I calculated the mean nearest-neighbour distance and band gap of 9 crystals that contain oxygen with optB88-vdW. The program used was CP2K. The results are collected in the table.

| crystal | structure | mean nearest-neighbour distance (Å) | band gap (eV) |
|---|---|---|---|
| BaO | rock salt | 2.788 | 2.1 |
| HfNbPb2O6 | P4/mmm | 2.220 | 0.0 |
| Y2O3 | R3m | 2.213 | 3.1 |
| Sr2TiSnO6 | I4/m | 2.115 | 2.7 |
| YCuO2 | R-3m | 1.956 | 2.6 |
| CoPdO2 | R-3m | 1.940 | 0.0 |
| GeO2 | I4_1/amd | 1.894 | 1.9 |
| ReO3 | ReO3 type | 1.881 | 0.0 |
| Si3SnO8 | C2/m | 1.820 | 3.0 |

Knowing the band gap of a crystal in this table does not help much to guess its mean nearest-neighbour distance.